This section collects the ionisation energy and band gap of 16 films that contain iodine. Every value was obtained from HSE06@PBE calculations carried out in GPAW. The geometries were taken from an earlier relaxation with r2SCAN.

\begin{tabular}{lrrrr}
\hline
crystal & crystal structure & film & ionisation energy (eV) & band gap (eV) \\
\hline
InI(010) & Cmcm & 12.4 Å & 5.0 & 2.058 \\
CsTlICl(110) & P4mm & 6.8 Å & 5.5 & 4.105 \\
RbAuI3(100) & C2/m & 11.7 Å & 5.6 & 1.243 \\
Rb2ICl(110) & P4/mmm & 14.6 Å & 5.8 & 4.365 \\
Cs2IBr(110) & P4/mmm & 6.2 Å & 5.9 & 4.612 \\
TlI(110) & CsCl type & 8.9 Å & 5.9 & 2.313 \\
Cs2PtI6(111) & Fm-3m & 19.5 Å & 6.0 & 1.429 \\
CsI(001) & – & 12 Å, Cs at the surface & 6.1 & 4.779 \\
Rb2PtI6(111) & Fm-3m & 6.4 Å & 6.1 & 1.708 \\
CsRb2I3(001) & – & 12 Å, Rb at the surface & 6.3 & 4.575 \\
Cs2ZrI6(111) & Fm-3m & 6.7 Å & 6.3 & 3.273 \\
CsK2I3(001) & – & 12 Å, K at the surface & 6.4 & 4.438 \\
Cs2PdI6(100) & I4/mmm & 13.3 Å & 6.5 & 1.321 \\
CsI3(001) & Pnma & 10.1 Å & 6.5 & 2.764 \\
BiSI(010) & Pnma & 4.2 Å & 6.9 & 3.025 \\
KIO3(11-20) & R3m & 6.2 Å & 7.1 & 4.776 \\
\hline
\end{tabular}

Within this set, the ionisation energy of a crystal gives little indication of its band gap. Of the crystals listed, CsI(001) has the largest band gap (4.779 eV), while the smallest band gap belongs to RbAuI3(100) (1.243 eV).